# Calculated maximum atomic spin moment and maximum gap near the Fermi level of point defects in crystals that contain magnesium

This table covers 9 point defects in crystals that contain magnesium. For each, it gives the maximum atomic spin moment and maximum gap near the Fermi level. We calculated them with PBE0@PBE in GPAW 26.7.0. These calculations start from structures relaxed beforehand with PBE.

```
crystal    crystal structure                                     defect  max. spin moment of an atom (μB)  max. gap near the Fermi level (eV)
MgGa2O4               spinel               Mg vacancy, cell of 27 atoms                              0.29                                2.41
Mg2Zr3O8              P6_3mc                 La-doped, cell of 26 atoms                              0.26                                3.47
MgF2                P4_2/mnm                F vacancy, cell of 23 atoms                              0.04                                6.16
Mg2C2S3O3                 C2                  N-doped, cell of 30 atoms                              0.19                                2.45
Mg2SiGeN4                 Pc                 Bi-doped, cell of 32 atoms                              0.11                                1.79
CaMgC4                    Cm  C vacancy (site 4 of 4), cell of 23 atoms                              0.47                                2.32
MgZnSi2N4               P2_1                                    12.5% C                              0.20                                2.46
MgZnF4               P-42_1m                 Sb-doped, cell of 24 atoms                              0.33                                3.67
MgGeO3                  C2/c                                     25% Li                              0.26                                2.72
```

There is no clear trend between the maximum gap near the Fermi level and the maximum atomic spin moment among these crystals. The F vacancy in MgF2 has the largest maximum gap near the Fermi level in the table, 6.16 eV. Bi-doped Mg2SiGeN4 has the smallest, 1.79 eV.